For 15 point defects in crystals that contain gallium, the table gives the change in volume per atom, maximum gap near the Fermi level and distance to the site's neighbours as calculated with r2SCAN in VASP 6.6.1.

```
crystal     crystal structure                      defect  change in volume (%)  max. gap near the Fermi level (eV)  mean distance to neighbours (Å)
MgGa2SnAs4              I-42m  Ge-doped, cell of 32 atoms                  0.90                                0.48                             2.53
GaPbBO4                  Pnma  Ge-doped, cell of 28 atoms                 −3.53                                2.73                             1.92
Ga3In2As4P                R3m  Si-doped, cell of 30 atoms                  0.48                                0.24                             2.43
AlGaO3                    R32                      25% Zn                  2.57                                4.14                             2.06
AlGaAsP                  Pmm2                    12.5% Se                  1.12                                1.53                             2.55
AlGa3SbAs3               Amm2  Hg-doped, cell of 32 atoms                  1.06                                0.53                             2.64
Ga4GeO8                  C2/m  Al-doped, cell of 26 atoms                 −1.50                                3.15                             1.93
Ga7Te10                   R32   I-doped, cell of 34 atoms                  1.05                                1.14                             2.89
Sc3Al2GaN6                 Cm                     5.56% O                 −0.60                                2.46                             2.05
LiGa2CuSe4                I-4  Si-doped, cell of 32 atoms                  0.62                                1.06                             2.45
Al2Ga2SiO8                 Cm                     12.5% N                  2.23                                1.36                             1.87
Al2GaIn3N6                 Cm   O-doped, cell of 24 atoms                  0.77                                1.15                             1.82
Al2GaIn2P5                 Cm  Mg-doped, cell of 30 atoms                 −0.47                                1.86                             2.50
InGaZnO4                  R3m  Rh-doped, cell of 28 atoms                 −1.79                                1.23                             2.08
GaIn3N4                    Pm  Cd-doped, cell of 32 atoms                  2.13                                0.35                             2.27
```

For change in volume per atom, the values run between −3.53 % for Ge-doped GaPbBO4 and 2.57 % for AlGaO3 with 25% Zn. Sorting by change in volume per atom does not bring the distance to the site's neighbours values into any clear order.